# Table of computed longitudinal speed of sound, Poisson's ratio, density and transverse speed of sound for crystals that contain arsenic

This table gives calculated values of the longitudinal speed of sound, Poisson's ratio, density and transverse speed of sound for 8 crystals that contain arsenic. The calculations used SevenNet-l3i5 and were carried out in SevenNet 0.13.0.

| crystal | longitudinal speed of sound (km/s) | Poisson's ratio | density (g/cm³) | transverse speed of sound (km/s) |
|---|---|---|---|---|
| Al2AsP (R3m) | 6.4 | 0.2957 | 3.0 | 3.5 |
| Al3Ga3As2P4 (Cm) | 5.8 | 0.2856 | 3.6 | 3.2 |
| AlInAsP (P3m1) | 5.1 | 0.2788 | 4.1 | 2.8 |
| SiGeAs2O (Cc) | 2.7 | 0.1136 | 4.2 | 1.8 |
| ZnSnAs2 (P-4m2) | 3.8 | 0.3318 | 5.2 | 1.9 |
| Rb2Cd8As5P (Pm) | 2.9 | 0.2981 | 5.4 | 1.6 |
| PbSbAsO6 (P312) | 5.0 | 0.3034 | 6.5 | 2.6 |
| BaCuRuAs2 (I-4m2) | 3.7 | 0.3323 | 7.1 | 1.8 |

In general, the density tends to be higher where the Poisson's ratio is higher. Al2AsP and SiGeAs2O do not follow the tendency. The Poisson's ratio is 0.2957 for Al2AsP and 0.1136 for SiGeAs2O, so higher for Al2AsP, while the density of Al2AsP (3.0 g/cm³) is lower than that of SiGeAs2O (4.2 g/cm³). With Poisson's ratios of 0.3318 and 0.3323, ZnSnAs2 and BaCuRuAs2 are nearly alike in this respect. Their densities, however, are 5.2 g/cm³ and 7.1 g/cm³ respectively.